**Longitudinal speed of sound, electronic permittivity and transverse speed of sound for a set of crystals of space group Pm-3m that contain chlorine**

Below are 18 crystals of space group Pm-3m that contain chlorine with their longitudinal speed of sound, electronic permittivity and transverse speed of sound. Each value was calculated in VASP with PBEsol.

```
crystal   longitudinal speed of sound (km/s)  electronic relative permittivity  transverse speed of sound (km/s)
Li4ClF3                                6.641                             2.367                             3.961
Na4I3Cl                                3.013                             3.235                             1.688
Li4HCl3                                6.033                             3.244                             3.667
K4Cl3F                                 4.103                             2.282                             2.303
Rb3AgCl4                               3.149                             3.016                             1.650
Na4HCl3                                4.790                             2.688                             2.797
Cs4ClF3                                2.780                             2.394                             1.469
Ca3SbCl3                               4.801                             4.769                             2.818
Li4I3Cl                                3.417                             3.991                             2.016
Cs3RbCl4                               2.744                             2.473                             1.468
Ba3SrCl8                               3.843                             3.042                             1.942
Li4Cl3F                                5.821                             2.850                             3.462
Na4H3Cl                                5.491                             3.019                             3.328
KAg3Cl4                                3.468                             4.603                             1.499
RbAg3Cl4                               3.296                             4.533                             1.458
Li4Br3Cl                               4.136                             3.441                             2.452
K4I3Cl                                 2.733                             2.793                             1.508
Cs4Cl3F                                2.683                             2.447                             1.428
```

Among these crystals, the longitudinal speed of sound of Li4ClF3 is highest, at 6.641 km/s. The longitudinal speed of sound of Cs4Cl3F is lowest, at 2.683 km/s. In most cases, the longitudinal speed of sound is higher where the transverse speed of sound is higher. This is a tendency, not a rule. One exception is K4I3Cl. It has a higher transverse speed of sound than RbAg3Cl4 (1.508 km/s against 1.458 km/s), but its longitudinal speed of sound is lower (2.733 km/s against 3.296 km/s).